**Crystals of space group P1 and their effective electron mass, effective hole mass and band gap**

We worked through 10 crystals of space group P1 in VASP 6.6.1, computing the effective electron mass, effective hole mass and band gap of each with PBEsol, and the results went into the table below.

```
crystal         electron mass (mₑ)  hole mass (mₑ)  band gap (eV)
HfSiGe2N4O2                   0.44             3.6            3.1
Li4AlGa3O8                    0.42             1.2            3.6
Li4GeSn3N4O4                  0.31             0.8            1.8
K4Zn3CdO6                     0.23             0.7            1.1
Ga4Te3Se2S                    0.21             0.4            1.0
GaIn3S6                       0.20             0.6            1.1
Ag4SiGeS6                     0.15             0.5            0.7
Zn4Cd8Te4Se3S5                0.09             0.2            0.6
Cd4TeSeS2                     0.07             0.2            0.5
Cd4SiGe3As4P4                 0.05             0.1            0.5
```

The largest effective electron mass in the table belonged to HfSiGe2N4O2 (0.44 mₑ), and the smallest effective electron mass belonged to Cd4SiGe3As4P4 (0.05 mₑ). There was a rough trend: a larger effective electron mass tended to come with a larger band gap. One exception was HfSiGe2N4O2 against Li4AlGa3O8. HfSiGe2N4O2 had the larger effective electron mass (0.44 mₑ against 0.42 mₑ), yet its band gap was smaller, 3.1 eV against 3.6 eV. When we split the table, the 4 crystals that contain oxygen averaged an effective electron mass of 0.35 mₑ and the rest one of 0.13 mₑ.